Ran 11 crystals of space group P-31m that contain oxygen in MACE with MACE-MPA-0. The table lists the resulting Young's modulus, lattice parameter a, bulk modulus and density.

\begin{tabular}{lrrrr}
\hline
crystal & Young's modulus (GPa) & a (Å) & bulk modulus (GPa) & density (g/cm³) \\
\hline
MnP2O6 & 225.8 & 4.55 & 159 & 4.088 \\
Al5InAg6O12 & 170.1 & 5.18 & 152 & 6.236 \\
AlGaIn2O4 & 165.7 & 5.20 & 129 & 6.266 \\
LiScPb2O6 & 155.2 & 5.48 & 123 & 7.136 \\
AlInAg2O4 & 140.2 & 5.39 & 132 & 6.598 \\
LiInPb2O6 & 136.5 & 5.54 & 117 & 7.763 \\
SrCaSb4O12 & 127.3 & 5.32 & 94 & 5.142 \\
AlGa2In3Cu6O12 & 118.6 & 5.50 & 129 & 5.895 \\
Al2GaIn3Cu6O12 & 117.1 & 5.45 & 129 & 5.765 \\
Sc2GaIn3Cu6O12 & 109.3 & 5.66 & 127 & 5.542 \\
HgAs2O6 & 106.8 & 4.96 & 130 & 6.799 \\
\hline
\end{tabular}

Largest value of lattice parameter a is for Sc2GaIn3Cu6O12 (5.66 Å). Smallest is for MnP2O6 (4.55 Å). Where the lattice parameter a is larger, the bulk modulus is mostly lower. Compare AlGa2In3Cu6O12 and SrCaSb4O12. AlGa2In3Cu6O12 has the larger lattice parameter a, 5.50 Å against 5.32 Å. But its bulk modulus is higher, 129 GPa against 94 GPa. The 7 crystals that contain indium average 5.42 Å in lattice parameter a. The others average 5.08 Å.